**Debye temperature, bulk modulus, Young's modulus and mean nearest-neighbour distance of crystals of space group C222_1**

The table lists the Debye temperature, bulk modulus, Young's modulus and mean nearest-neighbour distance of 12 crystals of space group C222_1. All values were calculated with MACE-MPA-0 in MACE.

```
crystal    elastic Debye temperature (K)  bulk modulus (GPa)  Young's modulus (GPa)  mean nearest-neighbour distance (Å)
SiCO4                              705.8                  54                 133.97                                 1.43
LuSc2TaO7                          515.8                 156                 225.12                                 2.04
GeSn3C2                            292.6                  91                  94.07                                 2.29
Si3GeSnC5                          705.5                 179                 276.63                                 1.95
SnSiO4                             307.5                  19                  44.30                                 1.69
Na2ZnSiO4                          402.0                  69                  68.83                                 1.86
AlPO4                              483.2                  15                  55.06                                 1.57
Li2AlGaO4                          572.9                  89                 122.53                                 1.84
SiO2                               489.1                  24                  63.85                                 1.62
NaLiAl2O4                          615.6                  82                 116.93                                 1.87
Na2MgSiO4                          502.3                  68                  83.85                                 1.86
GePb3C2                            195.4                  58                  63.56                                 2.40
```

Of all entries, the mean nearest-neighbour distance of GePb3C2 is largest (2.40 Å). That of SiCO4 is smallest (1.43 Å). On the whole, the mean nearest-neighbour distance is larger in crystals whose bulk modulus is higher. The trend is not without exceptions. Against this tendency, the mean nearest-neighbour distance of Li2AlGaO4 (1.84 Å) is smaller than that of GePb3C2 (2.40 Å), although Li2AlGaO4 has a higher bulk modulus (89 GPa against 58 GPa).